The table below lists the density of states near the Fermi level, change in volume per atom and substitution energy of 10 iron-doped crystals, all calculated with PBEsol in the unnamed plane-wave code.

```
crystal   crystal structure                      defect  DOS within 0.4 eV of the Fermi level (states/eV per atom)  change in volume (%)  substitution energy (eV)
Sb                     R-3m  Fe-doped, cell of 32 atoms                                                        0.4                -3.600                      1.70
InTe              rock salt  Fe-doped, cell of 32 atoms                                                        0.5                -1.862                      1.25
MgCrF6                  R-3  Fe-doped, cell of 32 atoms                                                        0.5                -0.586                      2.89
HfTi2CN2               Imm2  Fe-doped, cell of 30 atoms                                                        0.4                -0.023                      4.07
CaZnNiP2              I-4m2  Fe-doped, cell of 25 atoms                                                        0.4                 0.032                      0.29
NbCuPd6              P4/mmm  Fe-doped, cell of 32 atoms                                                        0.7                 0.158                      0.04
TiCo3            Cu3Au type  Fe-doped, cell of 32 atoms                                                        1.3                 0.201                      0.24
Co3Si              P6_3/mmc  Fe-doped, cell of 24 atoms                                                        1.3                 0.424                      0.08
MgCo3O4                P2/m  Fe-doped, cell of 32 atoms                                                        0.7                 0.467                     -0.64
CoNiB                  Ima2  Fe-doped, cell of 24 atoms                                                        1.0                 0.506                     -0.06
```

Crystals with a higher substitution energy mostly have a smaller change in volume per atom. Fe-doped HfTi2CN2 and Fe-doped Sb go against this. Although Fe-doped HfTi2CN2 has the higher substitution energy of the two, 4.07 eV against 1.70 eV, its change in volume per atom is larger, -0.023 % against -3.600 %.

Fe-doped CoNiB has the largest change in volume per atom here, 0.506 %, while Fe-doped Sb has the smallest change in volume per atom, -3.600 %. The mean change in volume per atom is 0.400 % for the 4 crystals that contain cobalt and -0.980 % for those that do not. The defects considered here are neutral, with energies given for atoms exchanged with the pure elements.